### Calculated minimum direct gaps of crystals that contain magnesium

Scope: 12 crystals that contain magnesium. Quantities: minimum direct gaps. Method: G0W0@PBEsol, run in VASP. Structures: relaxed in advance with PBE, not with the method used for these values. The column for mean atomic mass follows directly from each formula and involves no calculation of the crystal.

| crystal | structure | minimum direct gap (eV) | mean atomic mass (u) |
|---|---|---|---|
| MgSiO3 | R-3 | 8.43 | 20.08 |
| Mg4ZrN4 | P-43m | 3.71 | 27.16 |
| MgTiO3 | R-3 | 5.67 | 24.03 |
| Mg3HgO4 | Cmmm | 2.24 | 42.19 |
| Y2MgTe4 | P-6m2 | 2.06 | 101.79 |
| MgH2 | Pbcn | 5.61 | 8.77 |
| MgSiO3 | R32 | 7.73 | 20.08 |
| MgZnO2 | R3m | 3.25 | 30.42 |
| MgZn3O4 | Cm | 2.73 | 35.56 |
| Mg3ZnO4 | Pm-3m | 5.17 | 25.29 |
| MgTe | wurtzite | 3.48 | 75.95 |
| Mg2SeS | P-4m2 | 4.19 | 39.91 |

MgSiO3 (R-3) has the largest minimum direct gap in the table, 8.43 eV, and Y2MgTe4 the smallest, 2.06 eV. Crystals with a higher mean atomic mass mostly have a smaller minimum direct gap.

MgTe departs from the tendency relative to MgZn3O4: a higher mean atomic mass (75.95 u against 35.56 u) with a larger minimum direct gap (3.48 eV against 2.73 eV). Mg2SeS also runs against the tendency. Its mean atomic mass is higher than that of MgZnO2 (39.91 u against 30.42 u), yet its minimum direct gap is larger than that of MgZnO2 (4.19 eV against 3.25 eV).